## The ionisation energy, electron affinity and band gap of sheets that contain oxygen

The table below lists the ionisation energy, electron affinity and band gap of 7 sheets that contain oxygen, all calculated with HSE06 in VASP. All structures had first been relaxed using rev-vdW-DF2, and these calculations start from the relaxed geometries.

| crystal | form | ionisation energy (eV) | electron affinity (eV) | band gap (eV) |
|---|---|---|---|---|
| MnH2O2 | 3 layers | 3.4 | 1.382 | 2.0 |
| NiH2O2 | 3 layers | 4.3 | 1.111 | 3.2 |
| SnO | single layer | 6.0 | 2.602 | 3.4 |
| ScHO2 | 2 layers | 6.3 | 0.887 | 5.4 |
| TiGeO3 | single layer | 6.4 | 3.471 | 2.9 |
| CrClO | 2 layers | 7.5 | 4.227 | 3.3 |
| NiO2 | 2 layers | 9.5 | 6.938 | 2.5 |

As a rule, though not without exceptions, the crystals whose ionisation energy is higher are also those whose electron affinity is larger. Not every pair follows this rule. With 6.3 eV against 3.4 eV, ScHO2 has a higher ionisation energy than MnH2O2, but its electron affinity is smaller: 0.887 eV compared with 1.382 eV. Little separates ScHO2 and TiGeO3 in ionisation energy (6.3 eV and 6.4 eV), but their electron affinity clearly differs, at 0.887 eV and 3.471 eV respectively.